## Values of density, mean nearest-neighbour distance and band gap for a set of crystals of space group R-3

Below are the density, mean nearest-neighbour distance and band gap of 7 crystals of space group R-3. None of these numbers comes from experiment. They were all calculated in the unnamed plane-wave code at the HSE06 level.

```
crystal  density (g/cm³)  mean nearest-neighbour distance (Å)  band gap (eV)
CaGeO3             4.617                                1.959           5.83
ZrCdO3             6.303                                2.085           4.75
HfCdO3             8.536                                2.084           4.57
CdSiO3             6.068                                1.863           4.19
CdGeO3             6.844                                1.946           3.38
CdSnO3             7.138                                2.082           2.84
CdPbO3             8.773                                2.154           1.26
```

Now compare band gap and density. Crystals with a larger band gap mostly have a lower density. This is a tendency, not a strict rule. Here is a case that breaks the rule. HfCdO3 has a band gap of 4.57 eV, CdGeO3 one of 3.38 eV. So the band gap is larger for HfCdO3. Its density is 8.536 g/cm³, though, and that is higher than 6.844 g/cm³ for CdGeO3.

In this set, CdPbO3 has the highest density: 8.773 g/cm³. CaGeO3 lies at the other end, with 4.617 g/cm³. Now follow one group of the periodic table: CdSiO3 6.068 g/cm³, CdGeO3 6.844 g/cm³, CdSnO3 7.138 g/cm³, CdPbO3 8.773 g/cm³. Only one element changes, moving down the group. The density rises at each step.